**Table of effective hole mass and volume per atom for crystals that contain tin**

The table below lists 12 crystals that contain tin. For each crystal it gives the effective hole mass and volume per atom. All values were calculated with PBE in Quantum ESPRESSO 7.5. Not every crystal here has been made. Some exist only on paper, and calculations of this kind cannot tell us which ones can be.

| crystal | hole mass (mₑ) | volume per atom (Å³) |
|---|---|---|
| GeSn3O8 (Cmmm) | 1.52 | 11.8 |
| Ti3SnO8 (R-3) | 0.78 | 10.2 |
| MgSnO3 (R-3) | 1.94 | 11.7 |
| Cs2SnPbCl6 (P4/mmm) | 0.16 | 36.7 |
| ZnCdSn2O6 (R3) | 2.64 | 12.7 |
| Zn2SiSnO6 (R3) | 2.15 | 10.6 |
| CsSnI3 (P4/mbm) | 0.09 | 48.9 |
| TiSiSn2O8 (Pm) | 1.67 | 10.9 |
| Si7Sn (I-42m) | 0.20 | 22.0 |
| HfPtSn (half-Heusler) | 0.39 | 21.7 |
| BaSr2Sn3O9 (P-3m1) | 1.05 | 14.0 |
| Mg2GeSnO4 (Pm) | 1.17 | 15.6 |

The volume per atom and the effective hole mass tend to move in opposite directions. Where the volume per atom is larger, the effective hole mass is usually smaller. A few crystals may not follow this. Be careful with this trend. For ZnCdSn2O6, the volume per atom is 12.7 Å³ and the effective hole mass is 2.64 mₑ. For Ti3SnO8, the volume per atom is 10.2 Å³ and the effective hole mass is 0.78 mₑ. Here the larger volume per atom comes with an effective hole mass that is larger.